Using CP2K at the optB88-vdW level, we have calculated the band gap, effective hole mass, formation energy and effective electron mass of 14 crystals that contain cadmium, and the table below sets them side by side.

| crystal | structure | band gap (eV) | hole mass (mₑ) | formation energy (eV/atom) | electron mass (mₑ) |
|---|---|---|---|---|---|
| Y2CdS4 | spinel | 1.111 | 0.512 | -1.945 | 0.22 |
| Ca2CdSnCl8 | P4mm | 1.839 | 2.927 | -1.806 | 0.46 |
| Al2CdS4 | spinel | 2.450 | 0.707 | -1.220 | 0.17 |
| CdGe2Cl6 | P-3m1 | 2.580 | 2.326 | -1.137 | 0.48 |
| CdGe2Br6 | P-3m1 | 2.200 | 1.651 | -1.005 | 0.34 |
| Zn3CdSeS3 | P3m1 | 1.162 | 0.324 | -0.852 | 0.12 |
| Zn2Cd2SeS3 | Cm | 0.886 | 0.323 | -0.799 | 0.11 |
| In2CdS4 | spinel | 0.857 | 1.022 | -0.791 | 0.09 |
| ZnCd3SeS3 | Cm | 0.825 | 0.281 | -0.772 | 0.10 |
| Ga2CdS4 | spinel | 1.002 | 0.744 | -0.760 | 0.09 |
| Cd3PbS4 | R3m | 1.176 | 0.973 | -0.707 | 0.23 |
| Zn3Cd3Se5S | P3m1 | 0.578 | 0.225 | -0.679 | 0.07 |
| Na2Cd3Te4 | P-43m | 0.765 | 0.241 | -0.571 | 0.09 |
| Zn3CdTe4 | P3m1 | 0.666 | 0.205 | -0.444 | 0.06 |

On the whole, crystals with a larger band gap also tend to have a larger effective electron mass, although the trend is not without exceptions. The tendency does not hold for Al2CdS4 and Ca2CdSnCl8. With a larger band gap (2.450 eV against 1.839 eV), Al2CdS4 still has a smaller effective electron mass (0.17 mₑ against 0.46 mₑ). Another case of this kind is Ga2CdS4 set beside ZnCd3SeS3: the band gap of Ga2CdS4 is larger (1.002 eV versus 0.825 eV), whereas its effective electron mass is smaller, 0.09 mₑ against 0.10 mₑ for ZnCd3SeS3. Along Al2CdS4 2.450 eV, Ga2CdS4 1.002 eV, In2CdS4 0.857 eV, where only one element changes and it descends its group, the band gap decreases at every step.